### Results for crystals that contain phosphorus: net spin moment per atom and band gap

Below, the net spin moment per atom and band gap are listed for 8 crystals that contain phosphorus. These values were obtained from calculations with revTPSS in VASP 6.6.1. Before these calculations, the structures were relaxed with r2SCAN. The mean atomic mass is not a result of the calculations but follows directly from the formula.

```
crystal           mean atomic mass (u)  net moment per atom (μB)  band gap (eV)
MnFeP (P-62m)                    47.25                       1.4            0.0
FePO4 (Cmcm)                     25.14                       0.8            0.0
Mn3Fe3Sb2P (P-6)                 67.43                       1.5            0.0
BaFe2P2O8 (P-1)                  33.77                       0.6            0.2
LiVPO5 (C2/m)                    21.11                       0.1            0.5
LiVPO5 (Pnma)                    21.11                       0.1            0.6
LiVPO5 (Aem2)                    21.11                       0.1            1.1
FePO4 (P3_121)                   25.14                       0.8            1.5
```

Where the net spin moment per atom is larger, the mean atomic mass is mostly higher too. An exception is seen with FePO4 (Cmcm) and BaFe2P2O8: FePO4 (Cmcm) has the larger net spin moment per atom (0.8 μB against 0.6 μB), yet its mean atomic mass (25.14 u) is lower than that of BaFe2P2O8 (33.77 u). The 3 crystals that contain vanadium have a mean net spin moment per atom of 0.1 μB, and the others one of 1.0 μB.